## Calculated elastic constant C13, basal-plane lattice thermal conductivity at 300 K, basal-plane thermal expansion coefficient at 300 K and mean nearest-neighbour distance of crystals of space group R-3m that contain oxygen

This section turns to 6 crystals of space group R-3m that contain oxygen, whose elastic constant C13, basal-plane lattice thermal conductivity at 300 K, basal-plane thermal expansion coefficient at 300 K and mean nearest-neighbour distance were computed with PBEsol as implemented in Quantum ESPRESSO and are listed in the table that follows.

```
crystal  C13 (GPa)  basal-plane lattice thermal conductivity at 300 K (W/(m K))  basal-plane thermal expansion coefficient at 300 K (×10⁻⁶/K)  mean nearest-neighbour distance (Å)
SrHgO2          51                                                          9.2                                                         10.57                                 2.10
NaScO2          41                                                         14.6                                                         10.34                                 2.20
NaTlO2          45                                                          6.0                                                         13.10                                 2.34
KYO2            37                                                         10.5                                                          9.67                                 2.41
KTlO2           47                                                          5.3                                                         11.98                                 2.42
KLaO2           33                                                          5.9                                                          9.28                                 2.54
```

Of all the crystals listed, KLaO2 shows the largest mean nearest-neighbour distance (2.54 Å), while the smallest mean nearest-neighbour distance belongs to SrHgO2 (2.10 Å). Broadly speaking, the mean nearest-neighbour distance falls as the basal-plane lattice thermal conductivity at 300 K rises in this set, so that crystals with a higher basal-plane lattice thermal conductivity at 300 K mostly show a smaller mean nearest-neighbour distance. The comparison between NaScO2 and SrHgO2 does not fit this picture. The basal-plane lattice thermal conductivity at 300 K of NaScO2 is 14.6 W/(m K), higher than the 9.2 W/(m K) of SrHgO2, but the mean nearest-neighbour distance of NaScO2 is larger, at 2.20 Å compared with 2.10 Å.